For 14 crystals of space group P4/mmm that contain iridium, the mean nearest-neighbour distance and density were calculated with LDA in GPAW, and the results are collected in the following table. The mean atomic mass given in the table is not a result of the calculations but follows directly from the formula.

| crystal | mean atomic mass (u) | mean nearest-neighbour distance (Å) | density (g/cm³) |
|---|---|---|---|
| Hg2Ir | 197.80 | 2.72 | 16.1 |
| CoIr | 125.58 | 2.54 | 17.6 |
| NbRhIr2 | 145.06 | 2.72 | 17.0 |
| TiAl5Ir | 53.57 | 2.56 | 5.7 |
| TiZnIr2 | 124.42 | 2.61 | 15.3 |
| Al3Cu2Ir | 66.71 | 2.54 | 8.7 |
| NbIr | 142.56 | 2.76 | 15.6 |
| ScAlIr2 | 114.09 | 2.65 | 13.2 |
| AlGaIr2 | 120.29 | 2.59 | 15.0 |
| Al2RhIr | 87.27 | 2.56 | 11.1 |
| Mn6NiIrN2 | 60.86 | 1.97 | 10.3 |
| HfIr | 185.36 | 2.80 | 18.6 |
| Al2CuIr | 77.43 | 2.56 | 10.0 |
| Ga2IrRu | 108.18 | 2.57 | 13.6 |

The mean nearest-neighbour distance ranges from 1.97 Å for Mn6NiIrN2 to 2.80 Å for HfIr. Crystals with a higher mean atomic mass tend to have a larger mean nearest-neighbour distance as well. Comparison of CoIr with Ga2IrRu shows a departure from this pattern. The mean atomic mass of CoIr is higher (125.58 u compared with 108.18 u), whereas its mean nearest-neighbour distance is smaller (2.54 Å compared with 2.57 Å).